# Point defects in crystals that contain calcium: substitution energy and maximum gap near the Fermi level

This table gives calculated values of the substitution energy and maximum gap near the Fermi level for 9 point defects in crystals that contain calcium, with every calculation done in the unnamed plane-wave code at the PBEsol level.

```
crystal    crystal structure                      defect  substitution energy (eV)  max. gap near the Fermi level (eV)
Ca2NbBiO6               Amm2  La-doped, cell of 40 atoms                      -0.3                               1.412
CaC2                    C2/m  Ge-doped, cell of 72 atoms                       2.1                               0.853
CaTa4O11              P6_322   V-doped, cell of 32 atoms                       2.5                               2.115
SrCa4O5                 C2/m   S-doped, cell of 30 atoms                       3.1                               3.151
CaMoO4                I4_1/a  Se-doped, cell of 24 atoms                       4.5                               1.901
Ca2Nb2O7               Fd-3m  Sn-doped, cell of 44 atoms                       4.9                               2.615
CaF2                fluorite  Hf-doped, cell of 24 atoms                       5.7                               6.844
CaWO4                 I4_1/a  Bi-doped, cell of 48 atoms                       6.5                               3.650
Ca2SiO4               I4/mmm  Se-doped, cell of 35 atoms                       7.5                               3.838
```

In most cases, the crystals with a higher substitution energy are also the ones whose maximum gap near the Fermi level is larger, so the two properties tend to rise together. When Ge-doped CaC2 and La-doped Ca2NbBiO6 are compared, the tendency is reversed: Ge-doped CaC2 has the higher substitution energy, 2.1 eV against -0.3 eV, yet its maximum gap near the Fermi level is smaller, 0.853 eV against 1.412 eV. Of all the crystals in the table, Se-doped Ca2SiO4 has the highest substitution energy at 7.5 eV, while La-doped Ca2NbBiO6 has the lowest substitution energy at -0.3 eV. Here the defects are neutral, with energies calculated for the exchange of atoms with the pure elements.